Volume per atom and formation energy of crystals that contain palladium

The numbers below are calculated, not measured. They give volume per atom and formation energy for 11 crystals that contain palladium, from LDA runs in GPAW 26.7.0.

```
crystal            volume per atom (Å³)  formation energy (eV/atom)
Li2Zn4PdPt (R-3m)                  13.0                       −0.51
VPd2 (Immm)                        13.5                       −0.32
MnPdGe (P-62m)                     13.7                       −0.18
Pd2Ge (P-62m)                      14.3                       −0.58
Pd5PtGe3 (Amm2)                    14.4                       −0.55
HfPdSi (Pnma)                      15.4                       −1.03
SrPd2P2 (I4/mmm)                   16.8                       −0.92
Pd4Ge2SnPb (Cc)                    17.3                       −0.47
Y3Al3NiPd2 (P-6)                   18.3                       −0.81
LaPd2Pb (P4/mmm)                   20.9                       −0.55
PdPb2 (I4/mmm)                     22.7                       −0.16
```

I looked for a relation between volume per atom and formation energy. In this table there isn't a clear one. PdPb2 has the highest formation energy, at −0.16 eV/atom. HfPdSi has the lowest, at −1.03 eV/atom.